# Maximum atomic spin moment and gap between filled and empty levels of point defects in crystals that contain oxygen: calculated values

The maximum atomic spin moment and gap between filled and empty levels of 10 point defects in crystals that contain oxygen were obtained from r2SCAN calculations performed with the unnamed code and are collected in the table.

| crystal | crystal structure | defect | max. spin moment of an atom (μB) | gap between filled and empty levels (eV) |
|---|---|---|---|---|
| CaAl2O4 | P2_1/m | Bi-doped, cell of 28 atoms | 0.190 | 1.282 |
| Ca2PtO4 | Pbam | F-doped, cell of 28 atoms | 0.488 | 0.738 |
| Y2O3 | Ia-3 | far pair of Au dopants, cell of 40 atoms | 0.871 | 0.679 |
| HfO2 | P4_2/nmc | 25% Co | 3.157 | 0.507 |
| AlGaO3 | R32 | Ga vacancy, cell of 39 atoms | 0.552 | 0.331 |
| MgO2 | Pa-3 | Sc-doped, cell of 48 atoms | 0.123 | 0.000 |
| LiTaO3 | R3c | Co-doped, cell of 40 atoms | 2.543 | 0.000 |
| BaNi2As2O8 | R-3 | Al-doped, cell of 52 atoms | 1.618 | 0.000 |
| ZrTi3O8 | Cmmm | Zr vacancy, cell of 47 atoms | 0.404 | 0.000 |
| Ge2SnO6 | C2/c | Ga-doped, cell of 36 atoms | 0.245 | 0.000 |

For the crystals listed, the maximum atomic spin moment does not follow the gap between filled and empty levels in any evident way.